This entry records density and volume per atom of 9 crystals of two elements. The values were calculated with MACE-MPA-0, using MACE.

```
crystal           density (g/cm³)  volume per atom (Å³)
PtRu2 (Immm)               15.179                 14.48
Ta3Si (Pm-3n)              14.604                 16.23
CoRh (CsCl type)           10.344                 12.99
Ni3Sn (Fm-3m)               9.415                 13.00
PtTe2 (Fd-3m)               8.557                 29.13
NbAs (I4_1md)               7.983                 17.46
Ag2P (P6/mmm)               7.719                 17.69
SrF2 (fluorite)             4.098                 16.97
NaBr (rock salt)            3.097                 27.59
```

The largest volume per atom was found for PtTe2, at 29.13 Å³. The smallest volume per atom was that of CoRh, at 12.99 Å³. In most pairs of crystals, the one with the higher density had the smaller volume per atom. Against this tendency, PtTe2 had a higher density than SrF2 (8.557 g/cm³ and 4.098 g/cm³) but a larger volume per atom (29.13 Å³ and 16.97 Å³). Although the volume per atom of PtTe2 was larger than that of SrF2, PtTe2 was the denser of the two, because its atoms were heavier on average (150.09 u against 41.87 u). Since density is the mean atomic mass divided by the volume per atom, this accounts for the difference.